Table of maximum gap near the Fermi level, distance to the site's neighbours and change in volume per atom for indium-doped crystals

The 11 indium-doped crystals in this table are compared by maximum gap near the Fermi level, distance to the site's neighbours and change in volume per atom. The calculations used GFN1-xTB and were run in tblite 0.8.0.

| crystal | crystal structure | defect | max. gap near the Fermi level (eV) | mean distance to neighbours (Å) | change in volume (%) |
|---|---|---|---|---|---|
| BN | zinc blende | In-doped, cell of 54 atoms | 7.982 | 1.91 | 5.5 |
| SiC | P6_3mc | In-doped, +1% biaxial strain in the (0001) plane, cell of 32 atoms | 1.956 | 2.19 | 1.4 |
| Si5SnC6 | P3m1 | In-doped, cell of 48 atoms | 1.865 | 2.17 | 0.4 |
| Si4SnC5 | P3m1 | In-doped, cell of 40 atoms | 1.693 | 2.17 | 0.5 |
| BP | zinc blende | In-doped, cell of 54 atoms | 1.633 | 2.38 | 4.0 |
| TiO2 | P4_2/mnm | In-doped, +1.2% biaxial strain in the (001) plane, cell of 24 atoms | 1.553 | 2.15 | 2.6 |
| SiC3 | P3m1 | In-doped, cell of 36 atoms | 1.230 | 2.10 | 2.2 |
| BAs | zinc blende | In-doped, cell of 54 atoms | 0.966 | 2.40 | 3.2 |
| WMoS4 | P-6m2 | In-doped, −3% biaxial strain in the (0001) plane, cell of 24 atoms | 0.877 | 2.49 | −1.2 |
| SiGe | Cm | In-doped, cell of 30 atoms | 0.267 | 2.68 | 0.7 |
| Si | I4_1/amd | In-doped, +1% biaxial strain in the (001) plane, cell of 54 atoms | 0.237 | 2.66 | 0.5 |

The maximum gap near the Fermi level ranges from 0.237 eV for In-doped Si to 7.982 eV for In-doped BN. Sorted by maximum gap near the Fermi level, the crystals fall roughly into the reverse order by distance to the site's neighbours. A larger maximum gap near the Fermi level usually comes with a smaller distance to the site's neighbours. The tendency does not hold for In-doped SiC and In-doped SiC3. The maximum gap near the Fermi level of In-doped SiC, 1.956 eV, is larger than that of In-doped SiC3, 1.230 eV, but its distance to the site's neighbours, 2.19 Å, is larger than the 2.10 Å of In-doped SiC3. The 3 crystals that contain boron have a mean maximum gap near the Fermi level of 3.527 eV. For the others the mean is 1.210 eV.